Table of defect formation energy, density of states near the Fermi level, outward shift of the neighbours and maximum shift of a host atom for point defects in crystals that contain titanium

Here I collect 7 point defects in crystals that contain titanium and give their defect formation energy, density of states near the Fermi level, outward shift of the neighbours and maximum shift of a host atom, each calculated with PBE using VASP.

| crystal | crystal structure | defect | defect formation energy (eV) | DOS within 0.4 eV of the Fermi level (states/eV per atom) | mean outward shift of neighbours (Å) | max. shift of a host atom (Å) |
|---|---|---|---|---|---|---|
| Hf2TiC3 | P-3m1 | Ti vacancy, cell of 23 atoms | 8.901 | 0.3 | 0.09 | 0.09 |
| ZrTiC2 | R-3m | Zr vacancy, cell of 27 atoms | 8.546 | 0.3 | 0.07 | 0.08 |
| ZrTi3Si4 | Pm | Zr-on-Ti antisite (site 2 of 3), cell of 32 atoms | -0.095 | 0.4 | 0.05 | 0.07 |
| TiNbAl6 | C2/m | Al vacancy (next to 8 Al, 2 Nb and 2 Ti), cell of 23 atoms | 2.362 | 0.5 | -0.02 | 0.08 |
| TiNbSi4 | Amm2 | Ti-on-Nb antisite, cell of 30 atoms | -0.480 | 0.4 | -0.03 | 0.04 |
| HfTi2N3 | I4/mmm | Ti-on-Hf antisite, cell of 30 atoms | 0.097 | 0.4 | -0.03 | 0.04 |
| TiCoNiSi6 | P3m1 | Ti vacancy, cell of 35 atoms | 2.819 | 0.3 | -0.05 | 0.07 |

- The largest outward shift of the neighbours in the table belongs to the Ti vacancy in Hf2TiC3, at 0.09 Å, and the smallest to the Ti vacancy in TiCoNiSi6, at -0.05 Å.
- As a tendency, the maximum shift of a host atom and the outward shift of the neighbours rise together in this table.
- The Ti vacancy in TiCoNiSi6 and the Ti-on-Nb antisite in TiNbSi4 go against this: with 0.07 Å against 0.04 Å, the Ti vacancy in TiCoNiSi6 has the larger maximum shift of a host atom, while its outward shift of the neighbours (-0.05 Å) is smaller than that of the Ti-on-Nb antisite in TiNbSi4 (-0.03 Å).

For these neutral defects, the energies refer to atoms exchanged with the pure elements.